Calculated work function and density of states near the Fermi level of films with (10-10) faces

This table collects LDA results for the work function and density of states near the Fermi level of 7 films with (10-10) faces. I performed the calculations with Quantum ESPRESSO.

```
crystal         crystal structure    film  work function (eV)  DOS within 0.2 eV of the Fermi level (states/eV per atom)
ScRuGe(10-10)               P-62m  17.8 Å                4.19                                                       0.50
Ta2NbC3(10-10)              P-3m1  10.8 Å                4.46                                                       0.42
TiMoN2(10-10)               P-3m1   9.8 Å                4.50                                                       0.44
W2Mo(10-10)                 P-3m1  15.4 Å                4.60                                                       0.60
MnPdGe(10-10)               P-62m  10.0 Å                4.84                                                       0.53
Ru(10-10)                     hcp   4.6 Å                5.22                                                       1.42
Pd3Ir(10-10)                P-3m1   7.0 Å                5.64                                                       1.71
```

The work function ranges from 4.19 eV for ScRuGe(10-10) to 5.64 eV for Pd3Ir(10-10). I observe a tendency for the density of states near the Fermi level to increase along with the work function, with some exceptions. An exception is found for Ta2NbC3(10-10) and ScRuGe(10-10): the work function of Ta2NbC3(10-10) is larger (4.46 eV against 4.19 eV), yet its density of states near the Fermi level is lower (0.42 states/eV per atom against 0.50 states/eV per atom).